Lattice parameter c, density and volume per atom of crystals of the WC type

For 6 crystals of the WC type, the lattice parameter c, density and volume per atom were computed at the HISS level with the unnamed plane-wave code. The results are collected in the table. Unlike the other values, the mean atomic mass follows from the chemical formula.

| crystal | c (Å) | density (g/cm³) | volume per atom (Å³) | mean atomic mass (u) |
|---|---|---|---|---|
| YTe | 4.015 | 6.131 | 29.319 | 108 |
| AlAg | 4.408 | 6.742 | 16.608 | 67 |
| TiTe | 3.597 | 7.127 | 20.442 | 88 |
| MoC | 2.791 | 8.961 | 10.003 | 54 |
| LuTe | 3.965 | 9.046 | 27.771 | 151 |
| HfTe | 3.834 | 11.018 | 23.064 | 153 |

Where the mean atomic mass is higher, the volume per atom is, as a rule, larger too. This tendency is not followed by HfTe and YTe. Although HfTe has the higher mean atomic mass (153 u against 108 u), its volume per atom is smaller (23.064 Å³ against 29.319 Å³). Of all entries, the volume per atom is largest for YTe (29.319 Å³) and smallest for MoC (10.003 Å³).